The table below collects the calculated formation energy and mean nearest-neighbour distance of 7 crystals that contain zirconium, obtained with MACE-MPA-0 in MACE 0.3.16. Only the mean atomic mass was not calculated, since it follows directly from the formula.

| crystal | formation energy (eV/atom) | mean nearest-neighbour distance (Å) | mean atomic mass (u) |
|---|---|---|---|
| ZrNb2Mo3C6 (P2/m) | −0.25 | 2.215 | 53 |
| ZrTiSi2 (Pmm2) | −0.55 | 2.651 | 49 |
| ZrTiSi2 (P2_1/m) | −0.82 | 2.530 | 49 |
| Zr2HfN3 (P2/m) | −1.77 | 2.269 | 67 |
| ZrGeO3 (P4mm) | −2.37 | 2.086 | 42 |
| Li4ZrTiSi2O10 (P4mm) | −2.88 | 1.786 | 21 |
| ZrHfO4 (P2_1/c) | −3.60 | 2.101 | 56 |

As a rule, the formation energy tends to be higher where the mean nearest-neighbour distance is larger. Against this tendency, ZrTiSi2 (P2_1/m) has a larger mean nearest-neighbour distance than ZrNb2Mo3C6 (2.530 Å against 2.215 Å) but a lower formation energy (−0.82 eV/atom against −0.25 eV/atom).